**Summary of computed mean nearest-neighbour distance and elastic constant C44 for crystals with the Heusler structure**

For 11 crystals with the Heusler structure, the mean nearest-neighbour distance and elastic constant C44 were calculated with SevenNet-l3i5 using SevenNet 0.13.0. The results are given in the table below.

```
crystal  mean nearest-neighbour distance (Å)  C44 (GPa)
MnNi2Sb                                2.625         62
Ni2PtSn                                2.637         56
Ni2AuSn                                2.683         38
LiAg2As                                2.822         24
Zn2FeSi                                2.640         36
Ni2CuSn                                2.585         70
Cu2PdSn                                2.697         39
TiAlRu2                                2.640         39
TlFeCo2                                2.619         48
Ni2AgSn                                2.684         48
Zr2TiGe                                2.947          5
```

On the whole, the mean nearest-neighbour distance and the elastic constant C44 moved in opposite directions: crystals whose mean nearest-neighbour distance was larger mostly had a lower elastic constant C44. For Cu2PdSn and Zn2FeSi, the relation was reversed: Cu2PdSn had the larger mean nearest-neighbour distance (2.697 Å, compared with 2.640 Å), yet its elastic constant C44 (39 GPa) was higher than that of Zn2FeSi (36 GPa). Among these crystals, the mean nearest-neighbour distance reached its maximum of 2.947 Å for Zr2TiGe and its minimum of 2.585 Å for Ni2CuSn.